**A survey of effective electron mass, band gap and effective hole mass in crystals of four elements**

Using Quantum ESPRESSO 7.5 with PBE, the effective electron mass, band gap and effective hole mass were calculated for 7 crystals of four elements, and the results are gathered in the table. Before these calculations, all structures were relaxed with PBEsol. Unlike the other columns, the mean atomic mass comes from the formula alone rather than from the calculations.

\begin{tabular}{lrrrr}
\hline
crystal & electron mass (mₑ) & band gap (eV) & hole mass (mₑ) & mean atomic mass (u) \\
\hline
AlGaIn2Te6 (P1) & 0.17 & 0.64 & 0.318 & 109.2 \\
TiRuBi2O6 (R-3) & 0.27 & 0.32 & 1.610 & 66.3 \\
BaHfIn2O6 (P4/mmm) & 0.46 & 1.06 & 0.694 & 64.1 \\
LuTa2AlO8 (P2) & 2.42 & 3.79 & 1.928 & 57.7 \\
Ba2ScNbO6 (Pmm2) & 0.93 & 1.26 & 1.636 & 50.9 \\
AuAsP2S7 (C2) & 0.48 & 0.92 & 0.829 & 50.8 \\
MgZnSi2O6 (C2/c) & 0.46 & 4.16 & 4.918 & 24.2 \\
\hline
\end{tabular}

Looking down the table, the crystals with a larger effective hole mass mostly show a larger band gap as well. Still, there are departures from the trend, such as TiRuBi2O6 and BaHfIn2O6. Here TiRuBi2O6 has the larger effective hole mass, at 1.610 mₑ against 0.694 mₑ, while its band gap is smaller, at 0.32 eV against 1.06 eV. Whether each of these crystals can be made is not something calculations like these reveal. Some of them exist only on paper.